We have now completed PBE calculations in Quantum ESPRESSO 7.5 for 7 crystals of space group R3, and the table below gives the resulting volume per atom, formation energy and band gap for each of them. Volumes calculated with PBE tend to be a little larger than measured ones, which makes the resulting densities slightly too low.

\begin{tabular}{lrrr}
\hline
crystal & volume per atom (Å³) & formation energy (eV/atom) & band gap (eV) \\
\hline
Li2TiWO6 & 10.350 & -2.47 & 2.98 \\
TiAl2BiO6 & 10.608 & -2.35 & 0.00 \\
NaTi2BiO6 & 12.148 & -2.42 & 2.83 \\
LiNbMoO6 & 12.235 & -2.25 & 2.62 \\
Cr2BiAsO6 & 12.329 & -1.37 & 0.32 \\
Al5Cu5Ru2 & 13.567 & -0.20 & 0.00 \\
AlGa6Sb7 & 30.022 & -0.17 & 0.00 \\
\hline
\end{tabular}

Among these crystals, AlGa6Sb7 has the largest volume per atom, at 30.022 Å³, while Li2TiWO6 has the smallest, at 10.350 Å³. The table suggests that a larger volume per atom goes, more often than not, with a higher formation energy. The comparison between NaTi2BiO6 and TiAl2BiO6 runs the other way. Although the volume per atom of NaTi2BiO6 is larger, at 12.148 Å³ against 10.608 Å³, its formation energy is lower, at -2.42 eV/atom against -2.35 eV/atom. Taking the mean volume per atom separately, we obtain 18.066 Å³ for the 3 crystals that contain aluminium and 11.765 Å³ for all others.